I've put the volumes per atom of 11 crystals of space group P4/mmm into the table below. The figures come from PBE calculations run in VASP. The mean atomic masses come straight from the chemical formulae rather than from the calculations.

```
crystal   mean atomic mass (u)  volume per atom (Å³)
SrTa                       134                  25.7
BiSb2Se                    133                  28.3
GaSb                        96                  25.1
TlAgS2                      94                  23.1
BAs2                        54                  20.2
MgCd2SO2                    52                  16.6
HfBe2Si2                    51                  25.4
TeF3                        46                  22.6
Ga2GeO3                     43                  18.0
RuSi6                       39                  16.0
Mg2O                        22                  14.1
```

In most cases a higher mean atomic mass goes with a larger volume per atom, although there are exceptions. There are exceptions, such as TlAgS2 compared with HfBe2Si2. The mean atomic mass is higher for TlAgS2, at 94 u rather than 51 u, and yet the volume per atom is smaller, at 23.1 Å³ rather than 25.4 Å³. The 3 crystals that contain oxygen have a mean volume per atom of 16.2 Å³, compared with 23.3 Å³ for the rest.